Listed here are 9 point defects in crystals that contain molybdenum with their maximum atomic spin moment and maximum gap near the Fermi level, all calculated at the PBEsol level using GPAW.

```
crystal	crystal structure	defect	max. spin moment of an atom (μB)	max. gap near the Fermi level (eV)
CdMoSiO6	P312	Mo interstitial, cell of 28 atoms	1.7	0.92
WMoO6	P4mm	Mo vacancy, cell of 31 atoms	1.4	0.61
MoTe2	–	Mo-on-Te antisite, sheet, cell of 36 atoms	1.1	0.63
MoPO5	P4/n	Ge-doped, cell of 28 atoms	0.6	2.31
W2Mo2Se3S5	–	11.1% I, sheet	0.5	1.23
Zn3MoN4	Pmn2_1	O-doped, cell of 32 atoms	0.3	2.04
W3MoO12	P4	4.17% N	0.2	0.21
WMoS4	–	16.7% In, sheet	0.2	0.78
MoS2	–	4.17% Sb, sheet	0.1	1.49
```

The maximum gap near the Fermi level and the maximum atomic spin moment do not appear to be related here in any clear way.